### Films with (11-20) faces that contain arsenic, calculated mean nearest-neighbour distance, band gap and work function

The table lists the mean nearest-neighbour distance, band gap and work function of 10 films with (11-20) faces that contain arsenic, calculated with PBE in the unnamed code.

```
crystal            crystal structure                    film  mean nearest-neighbour distance (Å)  band gap (eV)  work function (eV)
SrPtAs(11-20)               P6_3/mmc                   8.6 Å                                2.667            0.0               3.638
In4Sb2AsP(11-20)                   –  8 Å, As at the surface                                2.797            0.0               4.474
Ba2AuPtAs2(11-20)              P-6m2                   4.5 Å                                2.699            0.0               3.267
Al2AsP(11-20)                   R-3m                   5.5 Å                                2.537            0.0               4.674
TiMnSbAs(11-20)                 P3m1                   7.5 Å                                2.545            0.0               4.518
Mg2Sn2As3(11-20)                 R3m                   4.1 Å                                2.724            0.0               4.690
W3AsC2(11-20)                      –  9 Å, As at the surface                                2.133            0.0               4.854
NiAs(11-20)                NiAs type                   9.1 Å                                2.361            0.0               4.852
CoNiAs2(11-20)                 P-3m1                   7.2 Å                                2.323            0.0               4.949
AlBAs2(11-20)                    R3m                   5.6 Å                                2.163            0.0               4.992
```

The table shows a tendency for the mean nearest-neighbour distance and the work function to vary in opposite directions. In4Sb2AsP(11-20) and Ba2AuPtAs2(11-20) are one exception. In4Sb2AsP(11-20) has the larger mean nearest-neighbour distance of the two, 2.797 Å compared with 2.699 Å, while its work function, 4.474 eV, is larger than that of Ba2AuPtAs2(11-20), 3.267 eV. The mean nearest-neighbour distance ranges from 2.133 Å for W3AsC2(11-20) to 2.797 Å for In4Sb2AsP(11-20). The mean nearest-neighbour distance of Ba2AuPtAs2(11-20) (2.699 Å) is close to that of Mg2Sn2As3(11-20) (2.724 Å). Their work function, however, differs clearly, at 3.267 eV and 4.690 eV.